The maximum zone-centre phonon frequency without LO shift and orbital moment of the most magnetic element of 8 crystals of space group Pmmm are shown below. They were computed with VASP at the PBEsol level.

| crystal | max. phonon at Γ, no LO shift (cm⁻¹) | orbital moment of the most magnetic element (μB) |
|---|---|---|
| Fe2PdPt | 243.96 | 0.06 |
| MnAlNiIr | 362.40 | 0.03 |
| Mn2PdPt | 267.69 | 0.01 |
| MnZnNiRh | 282.92 | 0.02 |
| CoPdPtRu | 234.45 | 0.04 |
| CoCuPdPt | 238.39 | 0.11 |
| FeCoPdPt | 230.74 | 0.07 |
| FeCoNiPt | 249.48 | 0.06 |

The maximum zone-centre phonon frequency without LO shift of MnAlNiIr is 362.40 cm⁻¹. This is the highest value in the table. The maximum zone-centre phonon frequency without LO shift of FeCoPdPt is the lowest, at 230.74 cm⁻¹. The maximum zone-centre phonon frequency without LO shift and the orbital moment of the most magnetic element tend to move in opposite directions. A higher maximum zone-centre phonon frequency without LO shift usually goes with a lower orbital moment of the most magnetic element. Compare MnAlNiIr and Mn2PdPt. The maximum zone-centre phonon frequency without LO shift is 362.40 cm⁻¹ for MnAlNiIr and 267.69 cm⁻¹ for Mn2PdPt. The orbital moment of the most magnetic element is 0.03 μB for MnAlNiIr and 0.01 μB for Mn2PdPt. So MnAlNiIr has the higher maximum zone-centre phonon frequency without LO shift but the higher orbital moment of the most magnetic element. The table holds 3 crystals that contain manganese. The mean maximum zone-centre phonon frequency without LO shift is 304.34 cm⁻¹ for these and 239.40 cm⁻¹ for the rest. The maximum zone-centre phonon frequency without LO shift is almost equal for CoPdPtRu (234.45 cm⁻¹) and CoCuPdPt (238.39 cm⁻¹). The orbital moment of the most magnetic element is not: 0.04 μB against 0.11 μB.